The Poisson's ratio, transverse speed of sound, Young's modulus and density of crystals that contain tantalum

The table below lists the Poisson's ratio, transverse speed of sound, Young's modulus and density of 8 crystals that contain tantalum, all calculated with MACE-MPA-0 in MACE.

```
crystal              Poisson's ratio  transverse speed of sound (km/s)  Young's modulus (GPa)  density (g/cm³)
NaScTa2O6 (Fm-3m)             0.3653                             2.979                 167.39            6.909
Sr2LaTaN4 (C2/m)              0.2250                             3.296                 192.13            7.219
TiTa2Co8Mo (P3m1)             0.3379                             2.596                 194.64           10.793
TaGaO4 (P2/c)                 0.3090                             3.201                 212.58            7.925
ScTaO4 (Cmmm)                 0.2933                             3.691                 232.35            6.594
TiTaIr2 (P4/mmm)              0.3438                             2.378                 250.51           16.487
TaNbC (P-3m1)                 0.3226                             3.034                 276.99           11.378
Ta3Co5Rh2Ru2 (Pmm2)           0.2965                             3.094                 318.44           12.827
```

Crystals with a higher Young's modulus tend to have a higher density as well, although the relation is not strict. A case that does not fit is that of ScTaO4 and Sr2LaTaN4. The Young's modulus is 232.35 GPa for ScTaO4 and 192.13 GPa for Sr2LaTaN4, and the density is 6.594 g/cm³ and 7.219 g/cm³, so the crystal with the higher Young's modulus here has the lower density.